**Table of density of states near the Fermi level and change in volume per atom for point defects in crystals that contain tantalum**

VASP was used to calculate density of states near the Fermi level and change in volume per atom at the PBEsol level for 20 point defects in crystals that contain tantalum, and the table reports the values obtained.

```
crystal	crystal structure	defect	DOS within 0.4 eV of the Fermi level (states/eV per atom)	change in volume (%)
Ti2TaNbRu4	R-3m	W-doped, cell of 32 atoms	1.11	-0.3
TaW2N3	Amm2	16.7% C, −1.5% biaxial strain in the (100) plane	0.34	-0.6
TaNb3N4	Cm	O-doped, cell of 24 atoms	0.13	0.1
Ta3Nb3C2N	P3	25% S	0.37	4.1
Ta2C	CdI2 type	F-doped, cell of 27 atoms	0.38	0.7
Ta2AsP	Imm2	25% Nb	0.21	0.1
Ta5NbC6	P2/m	16.7% P	0.39	7.4
TiTaC2	R-3m	Zr-doped, cell of 28 atoms	0.29	2.0
TaN	NiAs type	O-doped, −1.5% biaxial strain in the (0001) plane, cell of 36 atoms	0.25	0.3
TaNbCr4	F-43m	Zr-doped, cell of 24 atoms	1.03	1.0
TaNbN2	P-6m2	11.1% V	0.21	-1.0
Ta3BeGa	Cmmm	Sn-doped, cell of 30 atoms	0.51	1.6
Mg2ScTa	Pmm2	12.5% Nb	0.95	0.0
TaWO4	Cmmm	N-doped, cell of 24 atoms	0.44	0.3
Ba2LaTaCu2O8	P4/mmm	Ag-doped, cell of 28 atoms	0.14	1.9
Zr2Ta3C5	C2/m	11.1% Pb	0.28	2.6
Ti2TaAlC2	P6_3mc	16.7% Nb	0.32	0.0
Ta6Ni16Si7	Fm-3m	Ge-doped, cell of 29 atoms	0.64	0.7
TaNbRu2	P4/mmm	25% W, −0.8% biaxial strain in the (001) plane	0.85	0.4
Ti3TaSi4	Pmmm	25% As	0.56	3.4
```

Of all entries, Ta5NbC6 with 16.7% P has the largest change in volume per atom, 7.4 %, and TaNbN2 with 11.1% V the smallest, −1.0 %. The values of change in volume per atom and density of states near the Fermi level in the table are not related in a clear way. For the subset of 6 crystals that contain carbon, the average change in volume per atom is 2.8 %. The complementary subset averages 0.6 %.